The table below collects the densities for 18 crystals that contain sulfur, computed with PBEsol+D3 in GPAW. Keep in mind that the mean atomic mass is not an output of the calculations, because the formula fixes it.

| crystal | structure | mean atomic mass (u) | density (g/cm³) |
|---|---|---|---|
| Li2S | antifluorite | 15.3 | 1.76 |
| MgS | wurtzite | 28.2 | 2.12 |
| MgS | rock salt | 28.2 | 2.73 |
| MgS3 | Pmm2 | 30.1 | 2.81 |
| ZnS | wurtzite | 48.7 | 4.32 |
| ZnS | zinc blende | 48.7 | 4.32 |
| MgCdS2 | P4/mmm | 50.2 | 4.53 |
| Zn2SeS | P-4m2 | 60.4 | 4.98 |
| CdS | wurtzite | 72.2 | 5.01 |
| Cd2SeS | P3m1 | 84.0 | 5.47 |
| MoS2 | P-3m1 | 53.4 | 5.49 |
| SnSeS | P3m1 | 76.6 | 5.50 |
| ZrS | rock salt | 61.6 | 6.06 |
| HfS2 | CdI2 type | 80.9 | 6.42 |
| TaS2 | CdI2 type | 81.7 | 7.65 |
| TaS2 | P6_3/mmc | 81.7 | 7.69 |
| TaSeS | P3m1 | 97.3 | 8.52 |
| WSeS | P-3m1 | 98.3 | 9.01 |

- As a rough rule in this table, a higher mean atomic mass goes along with a higher density, with some exceptions.
- Take Cd2SeS and ZrS, though. The mean atomic mass of Cd2SeS is higher, 84.0 u to 61.6 u, but its density, at 5.47 g/cm³, is lower than the 6.06 g/cm³ of ZrS.
- Look at the volumes per atom, 25.50 Å³ for Cd2SeS and 16.89 Å³ for ZrS. Density is mean atomic mass over that volume, so the extra room in Cd2SeS outweighs its heavier atoms and makes it the less dense crystal.